For 9 crystals that contain arsenic I calculated the band gaps with PW91+SOC, using GPAW 26.7.0. The results are in the table below. All structures come from an earlier relaxation with PBEsol. The mean atomic mass is not a calculated result. It follows from the formula.

| crystal | structure | band gap (eV) | mean atomic mass (u) |
|---|---|---|---|
| GaAs | zinc blende | 0.38 | 72 |
| ZrNi4As2 | P4_2/mnm | 0.00 | 68 |
| GaAlAs2 | P-4m2 | 0.98 | 62 |
| Ga2AsP | P-4m2 | 1.05 | 61 |
| AlAs | zinc blende | 1.37 | 51 |
| Al4As3P | P-43m | 1.27 | 45 |
| Al2AsP | P-4m2 | 1.18 | 40 |
| Al4AsP3 | P-43m | 1.25 | 34 |
| NaAsF6 | Fm-3m | 4.98 | 26 |

Sorting by band gap puts the crystals roughly, but not exactly, in order of falling mean atomic mass. One case against the trend: for AlAs the band gap is 1.37 eV and the mean atomic mass is 51 u, for Al2AsP the band gap is 1.18 eV and the mean atomic mass is 40 u. The larger band gap here comes with the higher mean atomic mass. Of all entries, NaAsF6 has the largest band gap, at 4.98 eV, and ZrNi4As2 has the smallest, at 0.00 eV.